The table below lists the distance to the site's neighbours and density of states near the Fermi level of 11 point defects in crystals that contain indium, all calculated with PBE in VASP 6.6.1.

```
crystal       crystal structure                      defect  mean distance to neighbours (Å)  DOS within 0.4 eV of the Fermi level (states/eV per atom)
In3AsPN                    P3m1   S-doped, cell of 24 atoms                           2.7384                                                       0.10
GaInSbAs                    R3m  Se-doped, cell of 28 atoms                           2.7761                                                       0.16
GaInAsN                     R3m                     14.3% C                           2.1546                                                       0.25
AlInTe2S                      –              12.5% I, sheet                           3.1486                                                       0.26
InCuPt2                  P4/mmm                      25% Sn                           2.8240                                                       0.27
LuInAu2                 Heusler                      25% Al                           2.8739                                                       0.38
Ga2In3Te3Se2               C2/m                      25% Br                           3.1921                                                       0.44
InSe                  rock salt  Sb-doped, cell of 32 atoms                           2.9382                                                       0.45
In2Pd2Bi                   P3m1                      25% Pb                           2.9253                                                       0.46
In                     P6_3/mmc                    2.78% Sn                           3.3851                                                       0.47
GaInBi2                    R-3m  Zn-doped, cell of 28 atoms                           2.9738                                                       0.58
```

There is a general tendency for the density of states near the Fermi level to be higher when the distance to the site's neighbours is larger, but it is a tendency, not a strict rule. Compare AlInTe2S with 12.5% I with In2Pd2Bi with 25% Pb. Although AlInTe2S with 12.5% I has the larger distance to the site's neighbours, 3.1486 Å against 2.9253 Å, its density of states near the Fermi level of 0.26 states/eV per atom is lower than that of In2Pd2Bi with 25% Pb, 0.46 states/eV per atom. A further case is Ga2In3Te3Se2 with 25% Br against Zn-doped GaInBi2. With 3.1921 Å against 2.9738 Å, Ga2In3Te3Se2 with 25% Br has the larger distance to the site's neighbours, but its density of states near the Fermi level is lower: 0.44 states/eV per atom against 0.58 states/eV per atom. If you sort by distance to the site's neighbours, In with 2.78% Sn comes out on top with 3.3851 Å and GaInAsN with 14.3% C at the bottom with 2.1546 Å.